I calculated the lattice parameter a and density of 15 crystals of space group P-4m2 that contain arsenic with LDA in GPAW, and the table below lists the results. I took the mean atomic mass from the formula, not from the calculations.

| crystal | mean atomic mass (u) | a (Å) | density (g/cm³) |
|---|---|---|---|
| AlBAs2 | 46.9 | 3.6159 | 4.4 |
| Li2Zn2AsP | 41.8 | 4.0321 | 4.5 |
| RbGaCuAs2 | 73.7 | 3.8706 | 4.9 |
| GaBAs2 | 57.6 | 3.6234 | 5.5 |
| Ga3InAs4 | 78.0 | 4.0462 | 5.5 |
| GaInAs2 | 83.6 | 4.1120 | 5.6 |
| GaIn5As6 | 91.1 | 4.2089 | 5.7 |
| Ga2In4Sb3As3 | 99.1 | 4.3085 | 5.8 |
| CdSnAs2 | 95.2 | 4.2260 | 5.9 |
| InBAs2 | 68.9 | 3.7007 | 5.9 |
| In2AsN | 79.6 | 3.8529 | 6.5 |
| NiCu3As2 | 66.5 | 3.6963 | 8.5 |
| Cu3PdAs2 | 74.5 | 3.7651 | 8.9 |
| Cu3AuAs2 | 89.6 | 3.8266 | 10.1 |
| Cu3PtAs2 | 89.3 | 3.8216 | 10.4 |

I see a tendency for the lattice parameter a to be larger where the mean atomic mass is higher. Cu3PdAs2 and Li2Zn2AsP do not fit the trend: mean atomic mass 74.5 u against 41.8 u, yet lattice parameter a 3.7651 Å against 4.0321 Å, so the lattice parameter a of Cu3PdAs2 is smaller. There is one more case of this kind. Although the mean atomic mass of Cu3AuAs2 (89.6 u) is higher than that of Ga3InAs4 (78.0 u), the lattice parameter a of Cu3AuAs2 is smaller, 3.8266 Å compared with 4.0462 Å for Ga3InAs4.